## Computed volume per atom and density across crystals of space group C222

The volume per atom and density of 9 crystals of space group C222 follow, all computed in UPET with PET-OMat-S.

| crystal | volume per atom (Å³) | density (g/cm³) |
|---|---|---|
| AlGa5P6 | 20.867 | 3.72 |
| TiAl8Ni3 | 15.491 | 3.93 |
| Al2GaN3 | 11.011 | 4.16 |
| TiAl8Ag3 | 18.427 | 4.41 |
| TiMo2Si6 | 13.677 | 5.51 |
| Ti3MoN2 | 12.553 | 5.90 |
| In2SbAs | 25.964 | 6.82 |
| HfVIr2O8 | 12.585 | 8.16 |
| CdNiBi8 | 30.115 | 10.16 |

Sorted by volume per atom, the crystals show no clear pattern in density. To get the density in g/cm³, divide the mean atomic mass (in u) by the volume per atom (in Å³) and multiply by 1.6605. At the top in density stands CdNiBi8 with 10.16 g/cm³, at the bottom AlGa5P6 with 3.72 g/cm³. Splitting the table gives a mean density of 4.05 g/cm³ for the 4 crystals that contain aluminium and 7.31 g/cm³ for the rest.